## Table of calculated densities of states near the Fermi level: crystals that contain niobium

The values in this table come from revPBE calculations in Quantum ESPRESSO and cover the densities of states near the Fermi level of 9 crystals that contain niobium. All calculations use structures relaxed beforehand with PBE. The calculations do not produce the mean atomic mass. It comes directly from the chemical formula.

| crystal | structure | DOS within 0.2 eV of the Fermi level (states/eV per atom) | mean atomic mass (u) |
|---|---|---|---|
| NbN | WC type | 0.11 | 53 |
| NbN | NiAs type | 0.20 | 53 |
| NbFePb2O6 | P4/mmm | 0.24 | 66 |
| SrCaNbFeO6 | F-43m | 0.42 | 37 |
| TiNbSiGe | Cm | 0.46 | 60 |
| NbMo2 | CdI2 type | 0.56 | 95 |
| CaNbFePbO6 | F-43m | 0.56 | 49 |
| Ta3NbC2N2 | P3m1 | 0.59 | 86 |
| Ti2NbVSi4 | Pmm2 | 0.62 | 44 |

The highest density of states near the Fermi level belongs to Ti2NbVSi4 (0.62 states/eV per atom), the lowest to NbN (WC type) (0.11 states/eV per atom). In this table, the density of states near the Fermi level and the mean atomic mass show no clear relation. Among the 3 crystals that contain nitrogen, the mean density of states near the Fermi level is 0.30 states/eV per atom, against 0.48 states/eV per atom for all other entries.